# Table of volume per atom and density for crystals that contain titanium

Here we look at 8 crystals that contain titanium. The table shows their volume per atom and density. We calculated these values with PET-OMAD-S, using UPET. The column with the mean atomic mass needs no calculation. You can get it from the formula alone.

| crystal | structure | volume per atom (Å³) | mean atomic mass (u) | density (g/cm³) |
|---|---|---|---|---|
| TiTaW2 | Cmm2 | 16.25 | 149 | 15.24 |
| ZrTi2Os3 | P-3m1 | 15.33 | 126 | 13.68 |
| TiAlAgIr | F-43m | 14.92 | 94 | 10.43 |
| TiTaW2N4 | P3m1 | 11.94 | 82 | 11.34 |
| TiWC | I-4m2 | 12.57 | 81 | 10.73 |
| Hf3Ti3C4 | P3m1 | 13.64 | 73 | 8.85 |
| TiTaV2C4 | P2/c | 9.58 | 47 | 8.20 |
| TiV4Si3 | I4/mcm | 13.03 | 42 | 5.35 |

Which crystal has the highest density? The answer is TiTaW2, with 15.24 g/cm³. The lowest density is found for TiV4Si3, with 5.35 g/cm³. A pattern appears when we sort by density. As the density becomes higher, the mean atomic mass mostly becomes higher. Some crystals may break the pattern. Not every crystal follows this trend. Compare TiTaW2N4 with TiAlAgIr. TiTaW2N4 has the higher density of the two, 11.34 g/cm³ against 10.43 g/cm³. Yet its mean atomic mass is lower, 82 u against 94 u. The volume per atom of TiAlAgIr is 14.92 Å³. For TiTaW2N4, it is 11.94 Å³. This difference makes TiAlAgIr the less dense crystal. It does so even though the atoms of TiAlAgIr are heavier. Density is simply mean atomic mass divided by volume per atom.